# Table of mean nearest-neighbour distance, density of states near the Fermi level, work function and surface energy for films that contain copper

For 12 films that contain copper, the mean nearest-neighbour distance, density of states near the Fermi level, work function and surface energy were computed with PBEsol using Quantum ESPRESSO, and the results are given in the table.

```
crystal,crystal structure,film,mean nearest-neighbour distance (Å),DOS within 0.2 eV of the Fermi level (states/eV per atom),work function (eV),surface energy (J/m²)
SrCu2Sb2(100),P4/nmm,9.1 Å,2.70,0.421,4.071,0.692
HfCuGe(001),I4/mmm,20.0 Å,2.59,0.378,3.477,1.949
TiCu(001),P4/nmm,5.8 Å,2.55,2.253,4.244,2.901
CuIr(11-20),WC type,6.6 Å,2.53,1.236,4.839,2.545
Ni6Cu2AuSn3(10-10),P-3m1,7.3 Å,2.48,0.705,4.721,1.441
NiCuSb2(11-20),P-3m1,4.0 Å,2.47,0.497,4.335,0.883
AlCu(10-10),R-3m,4.8 Å,2.46,0.379,4.491,1.187
NiCu(110),P4/mmm,14.0 Å,2.45,1.555,5.000,2.304
CoCuPt(11-20),P3m1,6.6 Å,2.44,1.054,4.845,2.231
CuSe2(001),Pa-3,6.0 Å,2.41,0.837,5.232,0.273
Al2NiCuPt(11-20),P3m1,4.1 Å,2.41,0.496,4.649,1.644
NbCu(10-10),NiAs type,6.9 Å,2.36,0.561,4.727,1.162
```

As a rule, though with some exceptions, the mean nearest-neighbour distance is smaller for crystals whose work function is larger. Compared with AlCu(10-10), CuIr(11-20) has a larger work function (4.839 eV versus 4.491 eV) but a larger mean nearest-neighbour distance (2.53 Å versus 2.46 Å), contrary to the general pattern.

The comparison of NiCu(110) with NbCu(10-10) also runs against the tendency. With a work function of 5.000 eV, compared with 4.727 eV for NbCu(10-10), NiCu(110) has the larger work function of the two, but its mean nearest-neighbour distance is larger: 2.45 Å against 2.36 Å. Values of the mean nearest-neighbour distance extend from 2.70 Å in the case of SrCu2Sb2(100) to 2.36 Å in the case of NbCu(10-10).